For 12 crystals of space group C222 I ran PBE calculations in Quantum ESPRESSO 7.5 to get the formation energies. The values are in the table. The mean atomic mass is not a result of the calculations. It follows from the formula.

| crystal | formation energy (eV/atom) | mean atomic mass (u) |
|---|---|---|
| Ti3NbO8 | −2.9365 | 30 |
| Si4Ge6SnPb | 0.1243 | 73 |
| Ti3TaO8 | −2.9798 | 38 |
| SnC2O6 | −0.7982 | 27 |
| Ta2WMoSi8 | −0.3546 | 72 |
| In3SbP2 | −0.1614 | 88 |
| ZrHfTi2O8 | −3.2421 | 41 |
| Cd10TeSe8S | −0.5987 | 96 |
| AgPdSn8 | −0.0954 | 116 |
| Ti3VO8 | −2.8521 | 27 |
| In3AsP2 | −0.2345 | 80 |
| Ti2SnO6 | −2.4404 | 34 |

Where the mean atomic mass is higher, the formation energy is usually higher too. The rule is not strict. Compare ZrHfTi2O8 and SnC2O6. The mean atomic mass of ZrHfTi2O8 is higher (41 u against 27 u), and still its formation energy is lower (−3.2421 eV/atom against −0.7982 eV/atom).

The formation energy of Si4Ge6SnPb, 0.1243 eV/atom, is the highest formation energy here, while that of ZrHfTi2O8, −3.2421 eV/atom, is the lowest formation energy. Averaged over the 5 crystals that contain titanium, the formation energy is −2.8902 eV/atom. For the rest it is −0.3026 eV/atom. Going down the group in the series Ti3VO8 −2.8521 eV/atom, Ti3NbO8 −2.9365 eV/atom, Ti3TaO8 −2.9798 eV/atom, the formation energy falls at each step.